**Crystals of space group Pnma: density and volume per atom**

This entry lists 20 crystals of space group Pnma together with their density and volume per atom, which I obtained from PBE calculations in VASP.

| crystal | density (g/cm³) | volume per atom (Å³) |
|---|---|---|
| BeH | 1.2 | 6.8 |
| PN | 3.7 | 10.2 |
| GdScO3 | 6.6 | 12.7 |
| Be2S | 1.8 | 15.1 |
| BeS | 2.1 | 16.1 |
| PdGe | 9.0 | 16.6 |
| PbF2 | 8.0 | 16.9 |
| Al | 2.5 | 17.9 |
| Nb | 8.4 | 18.3 |
| PbO | 8.8 | 21.0 |
| GeS | 4.0 | 21.9 |
| GeSe | 5.1 | 24.6 |
| Sc | 3.0 | 24.7 |
| BeTe | 4.4 | 25.7 |
| Y3Ir | 7.0 | 27.2 |
| In | 6.7 | 28.4 |
| Te | 6.7 | 31.8 |
| CdSe | 4.7 | 34.1 |
| Cs2S | 3.9 | 42.4 |
| Rb | 1.5 | 95.6 |

The highest density here belongs to PdGe, at 9.0 g/cm³. At the other end is BeH, with 1.2 g/cm³. There is no clear tendency linking the volume per atom to the density among these crystals. Density equals mean atomic mass over volume per atom. In u and Å³ this ratio times 1.6605 is the density in g/cm³. Mean density: 2.4 g/cm³ over the 4 crystals that contain beryllium, 5.6 g/cm³ over the rest.